This table holds the effective hole mass, minimum direct gap and effective electron mass for 11 crystals of four elements. None of it is measured: the numbers were computed with PBE, using SIESTA 5.4.2. The crystal structures were relaxed beforehand with PBEsol, not with the method used for these values. The mean atomic mass is not a calculated result. It follows directly from the formula.

| crystal | hole mass (mₑ) | mean atomic mass (u) | minimum direct gap (eV) | electron mass (mₑ) |
|---|---|---|---|---|
| Zn5CdTe5S (P3m1) | 0.3 | 92 | 0.48 | 0.1 |
| ZnCdSeS (P3m1) | 0.3 | 72 | 0.76 | 0.1 |
| KSc2AgS4 (P2/m) | 0.5 | 46 | 1.32 | 0.7 |
| BaCdPF (P4/nmm) | 0.5 | 75 | 1.20 | 0.3 |
| Y2AlInN4 (R3m) | 0.6 | 47 | 1.35 | 0.4 |
| MgZn2CdO4 (P3m1) | 0.8 | 41 | 0.64 | 0.2 |
| LaTaPb2O6 (C2/m) | 0.8 | 83 | 1.96 | 0.4 |
| SrZr2PbO6 (Pmm2) | 0.9 | 57 | 3.59 | 0.7 |
| BaHfAl2O6 (I-42m) | 1.0 | 47 | 3.47 | 1.7 |
| BaHfAl2O6 (R32) | 1.1 | 47 | 3.33 | 0.6 |
| Li2TaCo3O8 (R-3m) | 2.6 | 36 | 0.86 | 1.1 |

On the whole, the effective electron mass goes up as the effective hole mass goes up. Expect some exceptions. An exception to watch for is MgZn2CdO4. Its effective hole mass of 0.8 mₑ is above the 0.5 mₑ of KSc2AgS4, and still its effective electron mass (0.2 mₑ) is smaller than that of KSc2AgS4 (0.7 mₑ). Split the table in two: the 6 crystals that contain oxygen average 1.2 mₑ in effective hole mass, and the rest average 0.4 mₑ.